# Crystals that contain aluminium: mean nearest-neighbour distance and density

The table lists the mean nearest-neighbour distance and density of 10 crystals that contain aluminium, calculated with vdW-DF-C09 in SIESTA. Mean atomic mass is determined by the formula and was not computed.

```json
[
  {"crystal": "Ta3AlCo6Ir2", "structure": "Cm", "mean nearest-neighbour distance (Å)": 2.4130, "density (g/cm³)": 13.9, "mean atomic mass (u)": 108.99},
  {"crystal": "La2Al4Ag3Au3", "structure": "Amm2", "mean nearest-neighbour distance (Å)": 2.7783, "density (g/cm³)": 9.1, "mean atomic mass (u)": 108.36},
  {"crystal": "La2Al4Ni3Ag3", "structure": "Amm2", "mean nearest-neighbour distance (Å)": 2.6307, "density (g/cm³)": 6.9, "mean atomic mass (u)": 73.79},
  {"crystal": "AlGaIn2Te4", "structure": "P3m1", "mean nearest-neighbour distance (Å)": 2.7128, "density (g/cm³)": 5.3, "mean atomic mass (u)": 104.59},
  {"crystal": "AlGa2InAs4", "structure": "P-42m", "mean nearest-neighbour distance (Å)": 2.4997, "density (g/cm³)": 4.9, "mean atomic mass (u)": 72.62},
  {"crystal": "AlGaSe5", "structure": "I-4", "mean nearest-neighbour distance (Å)": 2.4892, "density (g/cm³)": 4.8, "mean atomic mass (u)": 70.22},
  {"crystal": "Al3In3P2N4", "structure": "Cm", "mean nearest-neighbour distance (Å)": 2.0736, "density (g/cm³)": 4.8, "mean atomic mass (u)": 45.28},
  {"crystal": "AlIn3BP5", "structure": "Cm", "mean nearest-neighbour distance (Å)": 2.2839, "density (g/cm³)": 4.2, "mean atomic mass (u)": 53.71},
  {"crystal": "AlInS2", "structure": "C2/c", "mean nearest-neighbour distance (Å)": 2.4888, "density (g/cm³)": 3.8, "mean atomic mass (u)": 51.48},
  {"crystal": "AlN", "structure": "zinc blende", "mean nearest-neighbour distance (Å)": 1.9039, "density (g/cm³)": 3.2, "mean atomic mass (u)": 20.49}
]
```

The data show a general trend of mean atomic mass rising with mean nearest-neighbour distance. La2Al4Ni3Ag3 deviates from this trend: its mean nearest-neighbour distance (2.6307 Å) exceeds that of Ta3AlCo6Ir2 (2.4130 Å), yet its mean atomic mass (73.79 u) is lower than that of Ta3AlCo6Ir2 (108.99 u).